## Band gap and maximum atomic spin moment across crystals that contain oxygen

HSE06 calculations in VASP gave the band gap and maximum atomic spin moment listed here for 10 crystals that contain oxygen. The geometries used here were relaxed with PBEsol beforehand.

```json
[
  {"crystal": "CrBiO3 (R3c)", "band gap (eV)": 3.31, "max. spin moment of an atom (μB)": 2.810},
  {"crystal": "MnO (R-3m)", "band gap (eV)": 3.09, "max. spin moment of an atom (μB)": 4.509},
  {"crystal": "TaFePb2O6 (I4/m)", "band gap (eV)": 2.34, "max. spin moment of an atom (μB)": 4.241},
  {"crystal": "MnCuO2 (P-1)", "band gap (eV)": 2.06, "max. spin moment of an atom (μB)": 3.748},
  {"crystal": "Ba2TaRuO6 (Fm-3m)", "band gap (eV)": 0.00, "max. spin moment of an atom (μB)": 0.797},
  {"crystal": "Cu2SeO (P-6m2)", "band gap (eV)": 0.00, "max. spin moment of an atom (μB)": 0.319},
  {"crystal": "Sr2NbRuO6 (P4/mmm)", "band gap (eV)": 0.00, "max. spin moment of an atom (μB)": 0.897},
  {"crystal": "CoCu3Pt4O8 (R-3m)", "band gap (eV)": 0.00, "max. spin moment of an atom (μB)": 0.482},
  {"crystal": "VPb2SbO6 (Amm2)", "band gap (eV)": 0.00, "max. spin moment of an atom (μB)": 1.740},
  {"crystal": "Ca2FeCuO4 (P4/mmm)", "band gap (eV)": 0.00, "max. spin moment of an atom (μB)": 3.556}
]
```

Crystals with a larger band gap mostly have a larger maximum atomic spin moment as well. CrBiO3 and TaFePb2O6 are an exception. With 3.31 eV against 2.34 eV, CrBiO3 has the larger band gap, yet its maximum atomic spin moment of 2.810 μB is smaller than the 4.241 μB of TaFePb2O6. The largest maximum atomic spin moment belongs to MnO at 4.509 μB, the smallest maximum atomic spin moment to Cu2SeO at 0.319 μB.